Below are band gaps of 7 crystals that contain iodine, calculated with PBE0@PBE using GPAW. Geometries come from an earlier relaxation with PBE+D3(BJ). The mean atomic mass column is taken from the formula, not calculated.

| crystal | band gap (eV) | mean atomic mass (u) |
|---|---|---|
| ZnPbI4 (P3m1) | 2.700 | 130.0 |
| Sb4TeSeS2I4 (Pm) | 2.319 | 105.4 |
| MgPb3I8 (P2/m) | 3.756 | 138.4 |
| HgPbI4 (P3m1) | 2.685 | 152.6 |
| Bi2I3Br3 (Cm) | 3.634 | 129.8 |
| Ta3SeI7 (P6_3mc) | 1.875 | 137.3 |
| CdPbI4 (P3m1) | 3.261 | 137.9 |

There is no clear relation between the mean atomic mass and the band gap in this table. The band gap ranges from 1.875 eV for Ta3SeI7 to 3.756 eV for MgPb3I8.